## Table of electron affinity, minimum direct gap and surface energy for films with (110) faces

For 9 films with (110) faces we calculated the electron affinity, minimum direct gap and surface energy with PBE, using GPAW 26.7.0, and the results are collected in the following table.

| crystal | crystal structure | film | electron affinity (eV) | minimum direct gap (eV) | surface energy (J/m²) |
|---|---|---|---|---|---|
| HfSnS4(110) | I4_1/a | 4.4 Å | 4.697 | 1.34 | 0.14 |
| BSb(110) | zinc blende | 7.5 Å | 4.556 | 0.97 | 1.20 |
| Mg3ZnO4(110) | P4/mmm | 8.5 Å | 2.525 | 2.72 | 0.79 |
| In2AsP(110) | I-42d | 17.2 Å | 4.409 | 0.58 | 0.53 |
| Li3PSe2S2(110) | Fmm2 | 14.4 Å | 3.817 | 2.14 | 0.30 |
| SnS2(110) | Fd-3m | 10.5 Å | 4.957 | 0.84 | 0.38 |
| CsH(110) | CsCl type | 8.2 Å | 0.791 | 2.50 | 0.15 |
| Mg2ZnCdO4(110) | P4mm | 6.6 Å | 3.757 | 1.69 | 0.58 |
| AgPS3(110) | C2/m | 17.0 Å | 4.287 | 1.60 | 0.05 |

The minimum direct gap spans from 0.58 eV for In2AsP(110) to 2.72 eV for Mg3ZnO4(110). Crystals with a larger electron affinity mostly have a smaller minimum direct gap. HfSnS4(110) and In2AsP(110) go against this. Although HfSnS4(110) has the larger electron affinity of the two, 4.697 eV against 4.409 eV, its minimum direct gap is larger, 1.34 eV against 0.58 eV.